## Crystals of three elements: calculated band gap, mean nearest-neighbour distance and formation energy

Below we give the band gap, mean nearest-neighbour distance and formation energy for 18 crystals of three elements, as calculated with HSE06 in VASP. We obtain the mean atomic mass from the chemical formula, not from the calculations.

<table>
<tr><th>crystal</th><th>structure</th><th>band gap (eV)</th><th>mean atomic mass (u)</th><th>mean nearest-neighbour distance (Å)</th><th>formation energy (eV/atom)</th></tr>
<tr><td>MgZnS2</td><td>R-3m</td><td>2.97</td><td>38.5</td><td>2.247</td><td>−0.96</td></tr>
<tr><td>Si3SnO8</td><td>P3</td><td>5.49</td><td>27.6</td><td>1.633</td><td>−2.56</td></tr>
<tr><td>LaLuSe3</td><td>Pnma</td><td>2.77</td><td>110.2</td><td>2.812</td><td>−2.19</td></tr>
<tr><td>CsBaI3</td><td>Cmcm</td><td>4.76</td><td>130.2</td><td>3.522</td><td>−1.97</td></tr>
<tr><td>Ru2SiGe</td><td>Heusler</td><td>0.00</td><td>75.7</td><td>2.555</td><td>−0.61</td></tr>
<tr><td>CdPbO3</td><td>R-3</td><td>1.24</td><td>73.5</td><td>2.158</td><td>−0.95</td></tr>
<tr><td>GaInTe2</td><td>I4/mcm</td><td>0.20</td><td>109.9</td><td>2.837</td><td>−0.37</td></tr>
<tr><td>Nb6AlSn</td><td>Pm-3</td><td>0.00</td><td>87.9</td><td>2.602</td><td>−0.26</td></tr>
<tr><td>SnSiO4</td><td>P4_122</td><td>4.65</td><td>35.1</td><td>1.701</td><td>−2.09</td></tr>
<tr><td>GaInN2</td><td>R-3m</td><td>1.76</td><td>53.1</td><td>2.187</td><td>0.12</td></tr>
<tr><td>HfSiO4</td><td>F-43m</td><td>6.36</td><td>45.1</td><td>1.669</td><td>−3.24</td></tr>
<tr><td>MgGeO3</td><td>Cmcm</td><td>4.81</td><td>29.0</td><td>1.925</td><td>−2.11</td></tr>
<tr><td>MgCdSe2</td><td>R3m</td><td>2.28</td><td>73.7</td><td>2.597</td><td>−1.08</td></tr>
<tr><td>MgAs2P2</td><td>P2_1/c</td><td>0.79</td><td>47.2</td><td>2.352</td><td>−0.31</td></tr>
<tr><td>Na3SbSe4</td><td>I-43m</td><td>2.09</td><td>63.3</td><td>2.704</td><td>−0.83</td></tr>
<tr><td>AlCuTe2</td><td>Ama2</td><td>0.72</td><td>86.4</td><td>2.585</td><td>−0.47</td></tr>
<tr><td>Sr2CaSe3</td><td>P-3m1</td><td>3.05</td><td>75.4</td><td>3.065</td><td>−2.24</td></tr>
<tr><td>Ba4ClF7</td><td>Pm</td><td>7.48</td><td>59.8</td><td>2.620</td><td>−3.81</td></tr>
</table>

- CsBaI3 has the largest mean nearest-neighbour distance in the table (3.522 Å), and Si3SnO8 has the smallest mean nearest-neighbour distance (1.633 Å).
- A higher mean atomic mass mostly goes with a larger mean nearest-neighbour distance in this set.
- Compared with Na3SbSe4, Ru2SiGe has a higher mean atomic mass (75.7 u against 63.3 u), yet a smaller mean nearest-neighbour distance (2.555 Å against 2.704 Å), contrary to the trend.
- The trend also fails for CdPbO3 relative to MgAs2P2. For CdPbO3 we obtain a mean atomic mass of 73.5 u and a mean nearest-neighbour distance of 2.158 Å, and for MgAs2P2 the values are 47.2 u and 2.352 Å. Thus CdPbO3 has the higher mean atomic mass but the smaller mean nearest-neighbour distance.